# Films that contain arsenic and their minimum direct gap and electron affinity

This section reports the minimum direct gap and electron affinity of 11 films that contain arsenic. The values were computed at the HSE06 level using VASP. Each crystal structure had first been relaxed using PBEsol.

```
crystal	crystal structure	film	minimum direct gap (eV)	electron affinity (eV)
Al5As4P(100)	I-4m2	6.0 Å	1.1	4.976
NbAs(100)	I4_1md	3.4 Å	0.2	4.767
AlInAs2(11-20)	R3m	6.2 Å	1.1	4.611
In3As2P(11-20)	P3m1	6.4 Å	1.4	4.372
In3SbAs2(11-20)	P3m1	6.6 Å	1.1	4.329
Al4AsP3(11-20)	R3m	7.8 Å	2.3	4.132
B3BiSbAs(11-20)	P3m1	7.3 Å	1.3	4.129
GaInAs2(11-20)	P3m1	10.3 Å	1.6	3.720
GaInSbAs(11-20)	P3m1	8.6 Å	1.7	3.572
Al2GaSbAs2(11-20)	P3m1	4.1 Å	2.5	3.444
Al2BiAs(11-20)	R3m	4.2 Å	2.3	3.317
```

In general, the minimum direct gap falls as the electron affinity rises, though not in every case. The tendency does not hold for Al4AsP3(11-20) and GaInAs2(11-20): Al4AsP3(11-20) has the larger electron affinity, 4.132 eV against 3.720 eV, but a larger minimum direct gap, 2.3 eV against 1.6 eV. With electron affinities of 4.132 eV and 4.129 eV, Al4AsP3(11-20) and B3BiSbAs(11-20) are close in electron affinity. In minimum direct gap they are far apart, at 2.3 eV and 1.3 eV.